Surface energy and ionisation energy for films with (001) faces

Calculated surface energy and ionisation energy for 15 films with (001) faces are given in the table. The calculations used LDA as implemented in CP2K 2026.2.

```
crystal      crystal structure    film  surface energy (J/m²)  ionisation energy (eV)
YN(001)              rock salt   9.6 Å                    1.3                     3.5
LaAs2(001)              P2_1/c  15.2 Å                    1.2                     3.6
Ti2C(001)                Fd-3m   4.3 Å                    2.3                     4.0
ZnBi(001)                 Pbca   4.1 Å                    0.4                     4.3
AlN(001)             rock salt  12.2 Å                    1.7                     4.9
ZrSO(001)                P2_13   8.5 Å                    1.7                     5.0
MgO(001)             rock salt   6.2 Å                    1.2                     5.5
KCl(001)             rock salt  12.4 Å                    0.2                     6.4
Ga2O3(001)                C2/m  11.4 Å                    1.5                     7.2
TiO2(001)                 Pbcn   9.8 Å                    1.5                     7.3
CdCl2(001)                Pnnm   9.7 Å                    0.5                     7.4
MgF2(001)               rutile   4.6 Å                    1.4                     7.6
SnO2(001)                 Pbcn   7.9 Å                    1.8                     7.6
CaMoO4(001)             I4_1/a  11.3 Å                    0.7                     7.7
GeO2(001)               rutile   5.8 Å                    1.6                     8.3
```

The surface energy ranges from 0.2 J/m² for KCl(001) to 2.3 J/m² for Ti2C(001). I see no clear relation between the surface energy and the ionisation energy in this table.